## Volume per atom, minimum optical phonon frequency, Debye temperature and bulk modulus for a set of crystals of four elements

This table contains the volume per atom, minimum optical phonon frequency, Debye temperature and bulk modulus of 8 crystals of four elements. All values were obtained from calculations with PET-OMat-S in UPET.

```
crystal            volume per atom (Å³)  min. optical phonon at Γ (cm⁻¹)  elastic Debye temperature (K)  bulk modulus (GPa)
In2Au2SnSb (R3m)                 25.852                            18.08                          94.85                  62
MnCoNiPt (Pmmm)                  12.519                           143.38                         397.53                 119
Al5CuWMo (P4/mmm)                14.779                            92.37                         519.17                 144
YSc4Al2N7 (Cm)                   11.393                           137.48                         752.42                 150
Fe3CoNiPd (Cm)                   12.154                           119.64                         376.57                 154
TiAlCoRh (Pmmm)                  13.478                           160.09                         419.16                 173
FeCo3Si3Ge (R3)                  11.280                           167.38                         562.95                 193
TaMo2CN2 (P3m1)                  10.550                           131.19                         629.39                 337
```

- Of the crystals in the table, TaMo2CN2 has the highest bulk modulus (337 GPa) and In2Au2SnSb the lowest (62 GPa).
- On the whole, the bulk modulus is lower where the volume per atom is larger.
- The tendency does not hold for TiAlCoRh and YSc4Al2N7. The volume per atom is 13.478 Å³ for TiAlCoRh and 11.393 Å³ for YSc4Al2N7, but the bulk modulus of TiAlCoRh, 173 GPa, is higher than the 150 GPa of YSc4Al2N7.